The table gives calculated values for 8 films with (11-20) faces. It shows the ionisation energy, mean nearest-neighbour distance, electron affinity and surface energy. We used PBEsol in GPAW 26.7.0 for all of them.

| crystal | crystal structure | film | ionisation energy (eV) | mean nearest-neighbour distance (Å) | electron affinity (eV) | surface energy (J/m²) |
|---|---|---|---|---|---|---|
| GaAuTe2(11-20) | R3m | 6.7 Å | 4.8 | 2.6075 | 4.7 | 0.23 |
| GeTe(11-20) | R3m | 10.4 Å | 4.7 | 2.7202 | 4.3 | 0.40 |
| B2PN(11-20) | P3m1 | 7.2 Å | 4.9 | 1.6234 | 4.0 | 0.17 |
| In3As2P(11-20) | P3m1 | 4.3 Å | 5.2 | 2.5390 | 3.6 | 0.49 |
| K4HgP2(11-20) | R-3m | 14.0 Å | 2.8 | 2.8394 | 2.2 | 0.31 |
| LuF3(11-20) | P-3m1 | 7.7 Å | 8.2 | 2.1353 | 2.0 | 0.46 |
| Li2S(11-20) | P6_3/mmc | 9.7 Å | 5.0 | 2.3107 | 1.9 | 0.51 |
| RbLaS2(11-20) | R-3m | 8.5 Å | 4.4 | 2.8748 | 1.8 | 0.63 |

Crystals with a higher ionisation energy mostly have a smaller mean nearest-neighbour distance. This is a trend, not a strict rule. Compare In3As2P(11-20) with B2PN(11-20). The ionisation energy is higher for In3As2P(11-20) (5.2 eV) than for B2PN(11-20) (4.9 eV). But the mean nearest-neighbour distance of In3As2P(11-20) (2.5390 Å) is larger than that of B2PN(11-20) (1.6234 Å). LuF3(11-20) has the highest ionisation energy in the table, at 8.2 eV. K4HgP2(11-20) has the lowest ionisation energy, at 2.8 eV.